For 11 sheets that contain sulfur, the energy above the bulk, electron affinity and minimum direct gap given below were calculated with r2SCAN+D3(BJ) using GPAW.

| crystal | form | energy above the bulk (J/m²) | electron affinity (eV) | minimum direct gap (eV) |
|---|---|---|---|---|
| SiS2 | 2 layers | 0.30 | 3.856 | 2.45 |
| Cu2WS4 | 2 layers | 0.37 | 4.161 | 2.10 |
| GeS2 | 2 layers | 0.30 | 4.206 | 1.99 |
| HfSn2S6 | 2 layers | 0.30 | 5.574 | 1.82 |
| MoS2 | single layer | 0.44 | 4.387 | 1.80 |
| Ga3In3Se4S2 | 2 layers | 0.26 | 4.277 | 1.75 |
| In2S3 | 2 layers | 0.30 | 5.838 | 1.53 |
| HfSnS4 | 2 layers | 0.31 | 6.278 | 1.39 |
| Nb2S5 | 2 layers | 0.27 | 5.871 | 1.09 |
| MnS2 | 2 layers | 0.41 | 5.314 | 0.63 |
| SiS | 2 layers | 0.26 | 4.696 | 0.37 |

No consistent trend connects the minimum direct gap with the energy above the bulk in this table.